**Mean nearest-neighbour distance, density of states near the Fermi level and density for a set of crystals of space group I4mm**

Calculations with rev-vdW-DF2 in VASP 6.6.1 were carried out for 9 crystals of space group I4mm, and the resulting mean nearest-neighbour distance, density of states near the Fermi level and density are tabulated below.

| crystal | mean nearest-neighbour distance (Å) | DOS within 0.2 eV of the Fermi level (states/eV per atom) | density (g/cm³) |
|---|---|---|---|
| Al3NiW | 2.591 | 0.636 | 7.6 |
| LaAl3Pd | 2.641 | 0.497 | 5.3 |
| InCuBi | 2.906 | 0.423 | 9.3 |
| HfTiNbN3 | 2.138 | 0.357 | 9.4 |
| ZnCu2SnO4 | 1.998 | 0.303 | 5.4 |
| LaAl3Cu | 2.599 | 0.288 | 4.8 |
| LaAl3Ag | 2.700 | 0.280 | 5.2 |
| InCuAg | 2.762 | 0.262 | 9.3 |
| TiCuPbO4 | 2.029 | 0.126 | 7.3 |

The highest density of states near the Fermi level in the table is found for Al3NiW, at 0.636 states/eV per atom, and the lowest density of states near the Fermi level for TiCuPbO4, at 0.126 states/eV per atom. The density and the density of states near the Fermi level appear to vary independently of each other in this set.